# Computed values for point defects in crystals that contain germanium: outward shift of the neighbours and maximum shift of a host atom

Here we turn to 17 point defects in crystals that contain germanium, whose outward shift of the neighbours and maximum shift of a host atom were calculated with PBE. All calculations were made in CP2K 2026.2, and the table below sets out the results.

```
crystal    crystal structure                                                                                defect  mean outward shift of neighbours (Å)  max. shift of a host atom (Å)
SiGe3                   P3m1                                            Ge vacancy (site 6 of 6), cell of 31 atoms                                 -0.64                            2.2
Si4Ge3Sn                  Pm  Ge vacancy (site 1 of 3), +0.75% biaxial strain in the (100) plane, cell of 31 atoms                                 -0.49                            2.1
Si3GeO8                   C2                                             O vacancy (site 2 of 4), cell of 23 atoms                                 -0.32                            0.8
Si7Ge5                    Cm                                            Ge vacancy (site 5 of 5), cell of 23 atoms                                 -0.15                            0.6
Ge4Te3S                   Pm                                     Ge-on-Te antisite (site 3 of 3), cell of 32 atoms                                 -0.32                            0.5
Si3Ge13                   Cm                                           Ge vacancy (site 1 of 10), cell of 31 atoms                                 -0.18                            0.3
Si3Ge5                  P3m1                                            Si vacancy (site 3 of 3), cell of 31 atoms                                 -0.11                            0.3
GeTe                     R3m                                                   Ge-on-Te antisite, cell of 32 atoms                                 -0.25                            0.3
PdIrGe                P4/nmm                                                   Pd-on-Ir antisite, cell of 24 atoms                                 -0.03                            0.2
SiGeSn2O8               Immm                                                   Si-on-Sn antisite, cell of 24 atoms                                 -0.17                            0.2
Si5Ge4Sn                Imm2                                                   Si-on-Sn antisite, cell of 50 atoms                                 -0.19                            0.2
Sc2GeTe4               I-4m2                                     Ge-on-Sc antisite (site 2 of 2), cell of 35 atoms                                  0.05                            0.2
Si2Ge3Sn                  Cm                                     Ge-on-Sn antisite (site 2 of 2), cell of 24 atoms                                 -0.11                            0.2
Ge2SiN4                 Imma                                                   Ge-on-Si antisite, cell of 28 atoms                                  0.07                            0.1
Ge2Sb2Te5                 Cm                                     Sb-on-Te antisite (site 2 of 5), cell of 36 atoms                                 -0.02                            0.1
SiGe2Sn                P-4m2                                                   Si-on-Ge antisite, cell of 32 atoms                                 -0.05                            0.1
SiGe                      Cm                                     Si-on-Ge antisite (site 1 of 5), cell of 30 atoms                                 -0.05                            0.0
```

The outward shift of the neighbours spans a range from -0.64 Å for the Ge vacancy in SiGe3 up to 0.07 Å for the Ge-on-Si antisite in Ge2SiN4. Crystals with a larger outward shift of the neighbours tend to have a smaller maximum shift of a host atom, though the rule is not without exceptions. The Si vacancy in Si3Ge5 is an exception: its outward shift of the neighbours is larger than that of the Si-on-Sn antisite in Si5Ge4Sn (-0.11 Å against -0.19 Å), yet its maximum shift of a host atom is larger, 0.3 Å against 0.2 Å. The comparison of the Ge-on-Sc antisite in Sc2GeTe4 with the Si-on-Ge antisite in SiGe2Sn likewise runs against the trend. The outward shift of the neighbours of the Ge-on-Sc antisite in Sc2GeTe4 is larger (0.05 Å versus -0.05 Å), but its maximum shift of a host atom of 0.2 Å is larger than the 0.1 Å of the Si-on-Ge antisite in SiGe2Sn.